The table lists density, volume per atom and band gap for 10 crystals of three elements, calculated with LDA in Quantum ESPRESSO 7.5. The column for mean atomic mass is computed from the formula alone.

```
crystal,structure,density (g/cm³),volume per atom (Å³),mean atomic mass (u),band gap (eV)
LaPb3Te4,Pm-3m,8.049,32.77,159,0.00
Ga4InAs5,R3m,5.524,23.10,77,0.00
Sr4TeS3,Pm-3m,4.227,28.20,72,1.85
Li2AuAs,Heusler,8.499,13.96,71,0.00
Ba3WO6,Fm-3m,6.854,16.76,69,2.63
ZnCd2S3,I-4m2,4.850,22.05,64,1.15
Ga2CoNi,P4/mmm,9.451,11.29,64,0.00
MgGa2O4,spinel,5.330,10.14,33,3.52
Si3GeC4,P-43m,4.061,10.47,26,1.58
AlHO2,Pmn2_1,3.672,6.78,15,6.41
```

Of the crystals listed, 3 contain oxygen. Their mean band gap is 4.19 eV, against 0.65 eV for the others. Crystals with a higher density tend to have a smaller band gap. Ba3WO6 and ZnCd2S3 do not follow this tendency. Ba3WO6 has the higher density (6.854 g/cm³ against 4.850 g/cm³), but its band gap is larger (2.63 eV against 1.15 eV). The comparison of MgGa2O4 with Si3GeC4 runs against the tendency too: density is 5.330 g/cm³ for MgGa2O4 and 4.061 g/cm³ for Si3GeC4, so MgGa2O4 has the higher density, but band gap is 3.52 eV for MgGa2O4 and 1.58 eV for Si3GeC4, which makes it larger for MgGa2O4.